### Films with (110) faces: surface energy and mean nearest-neighbour distance

We calculated surface energy and mean nearest-neighbour distance for 15 films with (110) faces with MACE-MPA-0. MACE was used for all runs. The results are listed below.

```
crystal       crystal structure    film  surface energy (J/m²)  mean nearest-neighbour distance (Å)
Li2LuMg(110)            Heusler   7.5 Å                   0.73                               2.9738
LuPtBi(110)        half-Heusler   4.7 Å                   0.84                               2.7240
AlRu(110)             CsCl type  12.5 Å                   2.29                               2.5909
FePt(110)                P4/mmm   3.8 Å                   2.05                               2.5836
AlIr(110)             CsCl type   6.3 Å                   2.00                               2.5752
HfPtSi(110)                Pnma   5.0 Å                   1.88                               2.5278
CoNiPd2(110)               Pmm2   6.4 Å                   1.50                               2.5019
TiSiGe(110)                F222   6.4 Å                   1.60                               2.4876
MnAl2Fe(110)             P4/mmm   6.1 Å                   1.78                               2.4830
InCuSe2(110)              I-42d   8.3 Å                   0.35                               2.4455
GdYN2(110)               P4/mmm   7.3 Å                   1.08                               2.4103
Cr(110)                     bcc   4.0 Å                   2.79                               2.4100
ZnCdO2(110)              P4/mmm   4.5 Å                   0.41                               2.1785
InN(110)            zinc blende   7.1 Å                   1.27                               2.1318
BN(110)             zinc blende   6.4 Å                   2.82                               1.5100
```

No clear link between the surface energy and the mean nearest-neighbour distance is seen here. With 2.79 J/m² and 2.82 J/m², the surface energies of Cr(110) and BN(110) nearly match. Their mean nearest-neighbour distances, 2.4100 Å and 1.5100 Å, do not. The highest surface energy is found for BN(110), with 2.82 J/m². The lowest is found for InCuSe2(110), with 0.35 J/m².